Calculations with GPAW at the PBE level yielded the density of states near the Fermi level, volume per atom and density reported below for 11 crystals of four elements. The mean atomic mass is not a calculated result but follows directly from the chemical formula.

```
crystal,structure,DOS within 0.2 eV of the Fermi level (states/eV per atom),volume per atom (Å³),mean atomic mass (u),density (g/cm³)
Al3NiAgIr,P4mm,0.264,14.215,73.29,8.561
InAgAuPd,P3m1,0.312,21.301,131.52,10.253
HfCoPt2Si4,Pm,0.373,15.467,92.49,9.930
Ti2Ta2CN3,Pmm2,0.400,10.366,63.96,10.245
Zr4HgGeC2,P-6m2,0.471,17.359,82.77,7.917
LaRe2SiC,Cmcm,0.499,16.579,110.29,11.046
AuPd3SnBi,P3m1,0.503,18.923,140.65,12.342
HfNiIr2Si4,Pm,0.516,14.810,91.75,10.287
Ni3Cu2AgBi2,Pmm2,0.617,16.227,103.63,10.604
KSnAsCl2,P-6m2,0.875,33.175,60.73,3.040
TiAl2Co2W,Imm2,1.282,13.387,67.26,8.343
```

Of all entries, AuPd3SnBi shows the highest density, 12.342 g/cm³, and KSnAsCl2 the lowest, 3.040 g/cm³. In general, a higher mean atomic mass goes along with a higher density in this set. This trend does not hold for every pair, however. Of Zr4HgGeC2 and Ti2Ta2CN3, Zr4HgGeC2 has the higher mean atomic mass (82.77 u against 63.96 u), yet its density (7.917 g/cm³) is lower than that of Ti2Ta2CN3 (10.245 g/cm³). The atoms of Zr4HgGeC2 take up more room than those of Ti2Ta2CN3 (17.359 Å³ against 10.366 Å³ per atom), and this outweighs their greater mass, so that Zr4HgGeC2 is the less dense of the two. An additional exception appears for InAgAuPd and Ni3Cu2AgBi2, where the higher mean atomic mass belongs to InAgAuPd (131.52 u, as opposed to 103.63 u) even though the density of InAgAuPd is lower (10.253 g/cm³ compared with 10.604 g/cm³). The lower density of InAgAuPd compared with Ni3Cu2AgBi2, despite its heavier atoms, follows from its larger volume per atom, which is 21.301 Å³ for InAgAuPd and 16.227 Å³ for Ni3Cu2AgBi2.